# Calculated volume per atom, band gap and formation energy of crystals of three elements

For 7 crystals of three elements, we calculated the volume per atom, band gap and formation energy using revPBE+D3 as implemented in GPAW, and the results are collected here.

| crystal | volume per atom (Å³) | band gap (eV) | formation energy (eV/atom) |
|---|---|---|---|
| MgGeO3 (R-3) | 9.99 | 3.8 | −2.1614 |
| ZnSnO2 (P4mm) | 16.53 | 1.3 | −1.0793 |
| MgSnO2 (P4mm) | 16.88 | 1.4 | −1.7176 |
| AgAsS2 (R-3m) | 18.90 | 0.3 | −0.1849 |
| AgBiS2 (R-3m) | 22.27 | 0.6 | −0.3545 |
| K2TeCl6 (Fm-3m) | 29.33 | 2.5 | −1.5220 |
| Cs2TeCl6 (Fm-3m) | 34.57 | 2.8 | −1.6125 |

The band gap and the formation energy broadly move in opposite directions: where the band gap is larger, the formation energy is mostly lower. K2TeCl6 and MgSnO2 go against this trend: K2TeCl6 has the larger band gap of the two (2.5 eV against 1.4 eV), yet its formation energy is higher (−1.5220 eV/atom against −1.7176 eV/atom). At the two ends of the band gap range sit MgGeO3, with 3.8 eV, and AgAsS2, with 0.3 eV.